Lattice parameter b and lattice parameter c across crystals of space group Pna2_1

I ran vdW-DF-cx calculations in SIESTA on 8 crystals of space group Pna2_1, and the table below collects their lattice parameter b and lattice parameter c.

```
crystal  b (Å)  c (Å)
MgGeAs2  8.483  6.811
MgSiAs2  8.399  6.647
MgGeP2   8.192  6.545
MgSiP2   8.118  6.374
MgGeN2   6.699  5.228
MgSiN2   6.547  5.026
ZnGeN2   6.466  5.225
ZnSiN2   6.282  5.050
```

Crystals with a larger lattice parameter b mostly have a larger lattice parameter c as well, though not in every case. I note an exception in MgSiN2 and ZnGeN2. The lattice parameter b is 6.547 Å for MgSiN2 and 6.466 Å for ZnGeN2, and the lattice parameter c is 5.026 Å and 5.225 Å, so the lattice parameter c of MgSiN2 is smaller. MgGeAs2 has the largest lattice parameter c here (6.811 Å), while MgSiN2 has the smallest (5.026 Å).